The maximum shift of a host atom and outward shift of the neighbours shown for the following 8 point defects in crystals that contain cadmium were obtained by calculation, with PET-OMat-S as the method and UPET as the code.

```
crystal     crystal structure                                                               defect  max. shift of a host atom (Å)  mean outward shift of neighbours (Å)
CdZnS2                   P3m1                                         Cd vacancy, cell of 35 atoms                          0.227                                 -0.16
AlInCdO4                  R3m                            O vacancy (site 1 of 4), cell of 27 atoms                          0.410                                 -0.11
Cd2SeS                     Cm                           Cd vacancy (site 2 of 6), cell of 23 atoms                          0.095                                 -0.03
CdBr2                       –                                  Cd vacancy, sheet, cell of 35 atoms                          0.114                                  0.11
Cd3Hg3Se5S               P3m1                     S-on-Se antisite (site 1 of 5), cell of 36 atoms                          0.108                                 -0.09
ZnCdSe2                 P-4m2  Zn vacancy, +3% biaxial strain in the (001) plane, cell of 31 atoms                          0.109                                 -0.07
MgCd5Se3S3                 Pm                          Se vacancy (next to 4 Cd), cell of 23 atoms                          0.636                                 -0.26
Cd4SeS3                  Pmm2                                         Se vacancy, cell of 31 atoms                          0.710                                 -0.20
```

On the whole, the maximum shift of a host atom and the outward shift of the neighbours move in opposite directions: a larger maximum shift of a host atom mostly goes with a smaller outward shift of the neighbours. Compare the Cd vacancy in CdBr2 with the S-on-Se antisite in Cd3Hg3Se5S: the maximum shift of a host atom is 0.114 Å for the Cd vacancy in CdBr2 and 0.108 Å for the S-on-Se antisite in Cd3Hg3Se5S, so the Cd vacancy in CdBr2 has the larger maximum shift of a host atom. Its outward shift of the neighbours, however, is larger, 0.11 Å against -0.09 Å. The maximum shift of a host atom is largest for the Se vacancy in Cd4SeS3 and smallest for the Cd vacancy in Cd2SeS, with values of 0.710 Å and 0.095 Å.